## Mean nearest-neighbour distance, band gap and density of selected crystals of space group Cm

The table below lists mean nearest-neighbour distance, band gap and density for 15 crystals of space group Cm, calculated with GFN1-xTB in tblite 0.8.0. Unlike the other columns, mean atomic mass follows from the formula and was not calculated.

| crystal | mean nearest-neighbour distance (Å) | band gap (eV) | density (g/cm³) | mean atomic mass (u) |
|---|---|---|---|---|
| B5P4N | 1.83 | 1.8 | 3.002 | 19.20 |
| NbW2S6 | 2.41 | 0.0 | 7.281 | 72.55 |
| GaB3As2N2 | 1.68 | 0.0 | 4.482 | 35.00 |
| Si7SnC8 | 1.93 | 2.2 | 3.713 | 25.71 |
| Si3Ge13 | 2.49 | 0.2 | 4.467 | 64.28 |
| Si6SnC | 2.21 | 0.0 | 3.188 | 37.40 |
| Si6SnC3 | 1.99 | 0.0 | 3.754 | 32.33 |
| TaSi5Ge3C3 | 2.07 | 0.0 | 4.994 | 47.94 |
| Nb5TeSeS2 | 2.56 | 0.0 | 7.880 | 81.69 |
| Si5Ge5SnC | 2.29 | 0.0 | 4.110 | 52.86 |
| TaSi3C4 | 1.81 | 0.0 | 5.770 | 39.16 |
| SiGe2C2 | 1.96 | 0.0 | 4.450 | 39.47 |
| B6AsP5 | 1.98 | 1.9 | 3.356 | 24.55 |
| Cu2BrCl | 2.41 | 2.0 | 4.453 | 60.61 |
| SiGe4SnC6 | 1.96 | 2.3 | 5.732 | 42.45 |

Mean atomic mass tends to follow density: the entries with a higher density mostly show a higher mean atomic mass. The tendency breaks for TaSi3C4 and Cu2BrCl. Although the density of TaSi3C4 (5.770 g/cm³) is higher than that of Cu2BrCl (4.453 g/cm³), the mean atomic mass of TaSi3C4 (39.16 u) is lower than that of Cu2BrCl (60.61 u). Why is Cu2BrCl less dense than TaSi3C4 with heavier atoms? The volume per atom is 22.60 Å³ for Cu2BrCl and 11.27 Å³ for TaSi3C4, and density is mean atomic mass over that volume. The volume term wins. Mean density: 3.613 g/cm³ for the 3 crystals that contain boron, 4.983 g/cm³ for the remaining ones. The highest density in the table belongs to Nb5TeSeS2 (7.880 g/cm³), the lowest to B5P4N (3.002 g/cm³). The density of GaB3As2N2 (4.482 g/cm³) is close to that of Cu2BrCl (4.453 g/cm³). Their mean atomic mass values, 35.00 u and 60.61 u, are not.